**The electronic permittivities of crystals that contain oxygen**

Calculated with LDA in Quantum ESPRESSO, the electronic permittivities of 13 crystals that contain oxygen are set out below. The geometries were taken from an earlier relaxation with PBE. The mean atomic mass is not a calculated result but follows from the formula.

```
crystal     structure  mean atomic mass (u)  electronic relative permittivity
TiO2         I4_1/amd                  26.6                             6.799
YAuO2        P6_3/mmc                  79.5                             5.540
Ba2PbO4        I4/mmm                  78.0                             5.304
HfO2         P4_2/nmc                  70.2                             5.016
HfO2         P4_2/mnm                  70.2                             4.650
HfO2         I4_1/amd                  70.2                             4.091
MgZnO2            R3m                  30.4                             3.912
ScAl3O6         P-3m1                  22.2                             3.730
RbIO3             R3m                  52.1                             3.462
Al2O3            R-3c                  20.4                             3.304
Li2O     antifluorite                  10.0                             2.929
SiO2           P3_121                  20.0                             2.455
SiO2           P3_221                  20.0                             2.455
```

On the whole, a higher electronic permittivity goes with a higher mean atomic mass. The tendency does not hold for TiO2 and HfO2 (P4_2/mnm). Here the crystal with the higher electronic permittivity, TiO2 (6.799 against 4.650), has the lower mean atomic mass (26.6 u against 70.2 u).